## Computed surface energy, electron affinity and band gap: films that contain scandium

PBEsol calculations in Quantum ESPRESSO give the surface energy, electron affinity and band gap shown below for 13 films that contain scandium.

\begin{tabular}{lrrrrr}
\hline
crystal & crystal structure & film & surface energy (J/m²) & electron affinity (eV) & band gap (eV) \\
\hline
ScAl5N6(010) & C2/m & 8.8 Å & 3.53 & 4.0 & 0.714 \\
Y2Sc3N5(100) & C2/m & 19.0 Å & 2.85 & 2.8 & 0.306 \\
ScGaN2(11-20) & R-3m & 7.8 Å & 2.40 & 3.2 & 0.772 \\
NaScO2(11-20) & R-3m & 9.4 Å & 1.53 & 1.5 & 3.118 \\
Sc2Al3InN6(10-10) & P31m & 14.8 Å & 1.45 & 2.2 & 2.087 \\
Sc2SnO5(001) & Cmcm & 10.4 Å & 1.40 & 2.1 & 3.343 \\
Sc3Al2N5(010) & Immm & 4.4 Å & 1.20 & 2.7 & 1.159 \\
Sc2O3(11-20) & R3m & 5.1 Å & 1.12 & 2.2 & 3.502 \\
Sc2GaN3(001) & I4/mmm & 19.7 Å & 1.08 & 3.3 & 0.196 \\
YScN2(110) & P4/mmm & 4.7 Å & 1.04 & 2.6 & 0.282 \\
ScInO3(100) & C2/m & 5.7 Å & 0.99 & 4.2 & 1.978 \\
ScZnAlO4(11-20) & R3m & 8.1 Å & 0.55 & 2.5 & 2.505 \\
Sc2GeTe4(100) & I-4m2 & 11.7 Å & 0.30 & 4.4 & 0.434 \\
\hline
\end{tabular}

Where the band gap is larger, the electron affinity is usually smaller. This does not hold for ScInO3(100) and YScN2(110). Although ScInO3(100) has the larger band gap (1.978 eV against 0.282 eV), its electron affinity of 4.2 eV is larger than the 2.6 eV of YScN2(110). Sc2GeTe4(100) shows the largest electron affinity here (4.4 eV), while NaScO2(11-20) shows the smallest (1.5 eV).